## Calculated net spin moment per atom outside the frozen 4f shells, formation energy and volume per atom of crystals that contain silicon

Calculations with PBE, carried out in VASP 6.6.1, provide the net spin moment per atom outside the frozen 4f shells, formation energy and volume per atom of the 6 crystals that contain silicon listed in the table below. The column for the mean atomic mass is derived from the formula of each crystal rather than from the calculations.

| crystal | mean atomic mass (u) | net moment per atom, without frozen 4f (μB) | formation energy (eV/atom) | volume per atom (Å³) |
|---|---|---|---|---|
| Dy3NiSi2 (Pnma) | 100.4 | 0.000 | -0.74 | 21.74 |
| Tb4Mn7Si6 (Im-3m) | 69.9 | 0.552 | -0.41 | 16.70 |
| PrTbFe2Si4 (Immm) | 65.5 | 0.163 | -0.47 | 17.34 |
| Nd2Ni7Si4 (Pmn2_1) | 62.4 | 0.000 | -0.69 | 14.45 |
| SmNi2SiC (Cmcm) | 61.6 | 0.000 | -0.44 | 13.78 |
| NdFeCo4Si3 (Cmcm) | 57.8 | 0.503 | -0.54 | 14.02 |

Of the crystals in the table, Dy3NiSi2 has the largest volume per atom (21.74 Å³) and SmNi2SiC the smallest (13.78 Å³). In most cases, a higher mean atomic mass is accompanied by a larger volume per atom. The tendency does not hold for Tb4Mn7Si6 and PrTbFe2Si4. The mean atomic mass is 69.9 u for Tb4Mn7Si6 and 65.5 u for PrTbFe2Si4, but the volume per atom of Tb4Mn7Si6, 16.70 Å³, is smaller than the 17.34 Å³ of PrTbFe2Si4.